Below are the maximum atomic spin moment and Fermi velocity of 9 crystals that contain copper, all calculated with PBE in FLEUR. Relaxation of the structures was done earlier, with PBEsol.

```
crystal,max. spin moment of an atom (μB),mean Fermi velocity (×10⁵ m/s)
AlCo2Cu (P4/mmm),0.647,1.95
NiCu (Pmmn),0.308,2.32
Mn2CuPt (F-43m),3.473,2.36
ScVCu2 (P4/mmm),1.161,2.63
NiCu2Pt (Cm),0.000,2.68
Ni3Cu (Cu3Au type),0.518,2.80
CoCu3 (P4/mmm),1.657,3.77
CoCu2Ag (P-6m2),1.701,4.49
NiCu2Ag (R-3m),0.133,5.44
```

The highest Fermi velocity belongs to NiCu2Ag (5.44 ×10⁵ m/s), while AlCo2Cu has the lowest (1.95 ×10⁵ m/s). No clear link shows up between the maximum atomic spin moment and the Fermi velocity in this set.